Shear modulus, bulk modulus and transverse speed of sound for a set of crystals that contain lithium

Calculations with PET-OMAD-S in UPET 0.3.1 gave the shear modulus, bulk modulus and transverse speed of sound of 10 crystals that contain lithium, which are listed in the table. The mean atomic mass in the table was not a result of the calculations but followed from the formula.

\begin{tabular}{lrrrr}
\hline
crystal & shear modulus (GPa) & mean atomic mass (u) & bulk modulus (GPa) & transverse speed of sound (km/s) \\
\hline
Ba3Li (Fm-3m) & 3.37 & 104.73 & 7.17 & 0.96 \\
KLiTe (P4/nmm) & 12.13 & 57.88 & 19.54 & 1.91 \\
Li2Mg2BiAs (P-4m2) & 27.17 & 57.73 & 37.79 & 2.52 \\
Li2Ga5 (P4/mbm) & 19.65 & 51.79 & 48.69 & 1.92 \\
NaLi3Te2 (Pn-3m) & 9.94 & 49.84 & 27.19 & 1.74 \\
LiCdN (half-Heusler) & 30.30 & 44.45 & 92.85 & 2.26 \\
LiYS2 (R-3m) & 31.04 & 39.99 & 51.16 & 3.03 \\
Li3BiO4 (Pmn2\_1) & 27.88 & 36.72 & 58.21 & 2.34 \\
Li3In2CoO6 (C2/m) & 51.30 & 33.78 & 107.33 & 3.02 \\
CsLi3F4 (Pm-3m) & 19.38 & 28.72 & 39.47 & 2.58 \\
\hline
\end{tabular}

In most pairs of crystals, the one with the higher shear modulus also had the higher bulk modulus. Not every pair followed it. KLiTe had a higher shear modulus than NaLi3Te2 (12.13 GPa against 9.94 GPa), but a bulk modulus of 19.54 GPa, which was lower than the 27.19 GPa of NaLi3Te2. Of all entries, Li3In2CoO6 had the highest shear modulus, at 51.30 GPa, and Ba3Li the lowest, at 3.37 GPa.